Table of net spin moment per atom and degree of spin polarisation near the Fermi level for crystals of space group Pmmm

The table below lists the net spin moment per atom and degree of spin polarisation near the Fermi level of 8 crystals of space group Pmmm, calculated with rVV10 in VASP 6.6.1. Before these calculations, all structures had been relaxed using PBEsol.

```
crystal      net moment per atom (μB)  degree of spin polarisation (%)
MnFe2Co3Ni2                     1.677                                3
Fe2Co3Ni2Pt                     1.449                               45
MnFe2Ni2Pt3                     1.395                               23
Fe2Ni2Pt3Ir                     1.152                               19
Fe2Ni2PdPt3                     1.135                               58
Fe2Ni2CuPt3                     1.031                               58
HfTi2CrN4                       0.208                                8
Al4CoNi2Ru                      0.031                                9
```

Among these crystals, MnFe2Co3Ni2 shows the largest net spin moment per atom (1.677 μB), while Al4CoNi2Ru shows the smallest (0.031 μB). The degree of spin polarisation near the Fermi level and the net spin moment per atom of these crystals show no evident connection. A mean net spin moment per atom of 1.232 μB is found for the 5 crystals that contain platinum, against 0.639 μB for all others in the table.